## Work function and surface energy across a set of films that contain ruthenium

Using r2SCAN calculations run in the unnamed code, the work function and surface energy were determined for 8 films that contain ruthenium. The results are shown below.

```
crystal          crystal structure    film  work function (eV)  surface energy (J/m²)
NiRuSi4(101)                P4/mmm   9.5 Å               5.121                   1.30
Al2CuRu(110)                P4/mmm   6.4 Å               4.782                   1.80
V2CoRuGe2(100)              Pmn2_1   3.8 Å               4.645                   1.84
V2Ru3Ge2(11-20)                R3m   6.2 Å               4.561                   2.25
Al2RhRu(110)                P4/mmm   6.3 Å               4.741                   2.38
TaNb4Ru5(100)                 C2/m   6.6 Å               4.145                   2.59
TiRu2Si(110)               Heusler  10.5 Å               4.325                   2.71
IrRu2(100)                    Immm   8.1 Å               4.399                   3.17
```

The surface energy and the work function broadly move in opposite directions. Where the surface energy is higher, the work function is usually smaller. Comparing IrRu2(100) with TaNb4Ru5(100) shows a departure from the tendency: IrRu2(100) has the higher surface energy (3.17 J/m² versus 2.59 J/m²) but the larger work function (4.399 eV versus 4.145 eV). The two ends of the range in work function are marked by NiRuSi4(101), with 5.121 eV, and by TaNb4Ru5(100), with 4.145 eV.